Here are 11 crystals of space group P-4m2 that contain tin. The columns show Poisson's ratio and density. These are calculated values. The method is PET-MAD-S 1.6, and the program is UPET. The mean atomic mass comes straight from the chemical formula. It is not part of the calculations.

\begin{tabular}{lrrr}
\hline
crystal & Poisson's ratio & density (g/cm³) & mean atomic mass (u) \\
\hline
SnPb3 & 0.337 & 7.7 & 185.08 \\
HfSnC2 & 0.332 & 8.3 & 80.31 \\
Nb5VSn2 & 0.331 & 8.6 & 94.11 \\
TiSnC2 & 0.321 & 5.4 & 47.65 \\
GeSn2Pb & 0.314 & 6.4 & 129.31 \\
SiSn2Pb & 0.308 & 6.0 & 118.18 \\
SiGeSn2 & 0.304 & 5.0 & 84.53 \\
ZrTiPd2Sn2 & 0.300 & 7.9 & 98.23 \\
GeSn2C & 0.300 & 6.1 & 80.52 \\
SiSn3 & 0.290 & 5.1 & 96.05 \\
Si3Sn & 0.259 & 3.6 & 50.74 \\
\hline
\end{tabular}

The density and the Poisson's ratio tend to rise together. A higher density usually comes with a higher Poisson's ratio. Some crystals may not follow. ZrTiPd2Sn2 and TiSnC2 break this trend. ZrTiPd2Sn2 has the higher density of the two, 7.9 g/cm³ against 5.4 g/cm³. Yet its Poisson's ratio is lower: 0.300 against 0.321.

Group the crystals by whether they contain silicon. The 4 that do average 0.290 in Poisson's ratio. The others average 0.319. Among these crystals, SnPb3 has the highest Poisson's ratio. Si3Sn has the lowest one.